## Values of bulk modulus, elastic constant C33 and elastic constant C44 for crystals that contain phosphorus

The following table covers 14 crystals that contain phosphorus. It shows their calculated bulk modulus, elastic constant C33 and elastic constant C44, obtained with PBE+D3 in CP2K 2026.2.

```
crystal    structure  bulk modulus (GPa)  C33 (GPa)  C44 (GPa)
P2Se3           R-3m                  38         34      13.76
Ba2Ag2BiP      P-6m2                  39         51      21.49
NaLaPI        P4/mmm                  47         89      15.64
InP             R-3m                  56        139      25.67
AlTlAsP         P3m1                  58        127      23.26
AlIn2AsP2       P3m1                  64        127      27.52
AlInAsP         P3m1                  65        140      27.28
Al3SbAsP        P3m1                  65        136      33.22
AlInP2           R3m                  72        142      33.05
Al3As2P         P3m1                  74        150      38.14
Al2AsP           R3m                  77        155      39.26
In2BP3         I-4m2                  80        154      44.90
Al2PN            R3m                 112        284      55.33
BP              R-3m                 162        402     145.42
```

The elastic constant C44 and the bulk modulus tend to move together. A crystal with a higher elastic constant C44 usually has a higher bulk modulus as well. Ba2Ag2BiP and NaLaPI go against this tendency. Ba2Ag2BiP has the higher elastic constant C44 of the two (21.49 GPa and 15.64 GPa), but its bulk modulus of 39 GPa is lower than that of NaLaPI, which is 47 GPa. Not every crystal in this list is known to be makeable. Calculations like these do not settle that question, and some of the crystals exist only on paper.